# Table of band gaps for a set of crystals that contain sodium

This report covers 6 crystals that contain sodium. Their band gaps were obtained from LDA calculations carried out in GPAW 26.7.0 and are given in the following table. The structures used here were relaxed beforehand with PBEsol. The mean atomic mass listed in the table is not a result of the calculations but follows directly from the chemical formula.

\begin{tabular}{lrr}
\hline
crystal & mean atomic mass (u) & band gap (eV) \\
\hline
NaLaHf2O6 (Pmm2) & 61 & 3.61 \\
Na2HgSnSe3S (Cm) & 79 & 0.18 \\
Na2Ag2TeSe (P4mm) & 78 & 0.00 \\
NaAsTe2 (P4/mbm) & 88 & 0.00 \\
NaPb3 (Cu3Au type) & 161 & 0.00 \\
NaAlSi (half-Heusler) & 26 & 0.38 \\
\hline
\end{tabular}

The table shows a tendency for the band gap to decrease as the mean atomic mass increases, though not without exceptions. The comparison of NaLaHf2O6 with NaAlSi runs against this tendency. Although the mean atomic mass of NaLaHf2O6 is higher, at 61 u compared with 26 u, its band gap of 3.61 eV is larger than the 0.38 eV of NaAlSi.